Computed band gap and formation energy across crystals that contain arsenic

We ran r2SCAN+D3(BJ) calculations in VASP for 10 crystals that contain arsenic. The table gives the resulting band gap and formation energy for each of them.

```
crystal              band gap (eV)  formation energy (eV/atom)
GaAlAs2 (Cm)                   1.5                       -0.51
As3PS6 (Pm)                    0.8                       -0.14
Al8Sb4AsP3 (I-4m2)             1.0                       -0.39
Hg3AsSe3SI (P6_3mc)            1.6                       -0.28
Al3In2As5 (R3m)                1.3                       -0.48
Sb4As2Te3Se (Cm)               0.0                       -0.08
As2O3 (Fdd2)                   3.8                       -1.29
WAsBr (Pm)                     0.0                       -0.03
In3Sb2As (I-4m2)               0.0                       -0.24
B4AsN3 (P-6m2)                 0.2                        0.13
```

As a rule, though not without exceptions, a crystal with a higher formation energy in this table has a smaller band gap. Compare Hg3AsSe3SI with Al3In2As5: the formation energy is higher for Hg3AsSe3SI (-0.28 eV/atom against -0.48 eV/atom), while the band gap is larger (1.6 eV against 1.3 eV).